Values of surface energy and mean nearest-neighbour distance for 13 films that contain silicon are given below. They were computed with VASP using LDA.

| crystal | crystal structure | film | surface energy (J/m²) | mean nearest-neighbour distance (Å) |
|---|---|---|---|---|
| WMoSi4(100) | C2/m | 15.6 Å | 2.76 | 2.549 |
| Ru5Si3(100) | Pbam | 5.2 Å | 2.88 | 2.397 |
| TiSi(010) | Cmmm | 10.2 Å | 1.49 | 2.601 |
| HfSiO4(110) | I4_1/amd | 9.2 Å | 1.64 | 1.708 |
| Si2Sn(110) | I4_1/amd | 3.5 Å | 1.04 | 2.419 |
| PdPtSi2(010) | Pmn2_1 | 11.1 Å | 1.89 | 2.393 |
| Ni2SiGe(010) | Pmc2_1 | 16.8 Å | 2.38 | 2.264 |
| NiPtSi2(100) | Pmn2_1 | 6.9 Å | 1.96 | 2.287 |
| Co2NiSi6(10-10) | P-3m1 | 6.5 Å | 2.23 | 2.255 |
| HfSiC2(11-20) | P3m1 | 8.3 Å | 1.70 | 1.900 |
| MoSi2(0001) | P6_222 | 10.9 Å | 2.35 | 2.481 |
| NiSi(100) | Pnma | 7.6 Å | 2.56 | 2.247 |
| ZrSiO4(110) | I4_1/amd | 7.0 Å | 1.53 | 1.716 |

Surface energy and mean nearest-neighbour distance show no clear relation in this table. Surface energy ranges from 1.04 J/m² for Si2Sn(110) to 2.88 J/m² for Ru5Si3(100).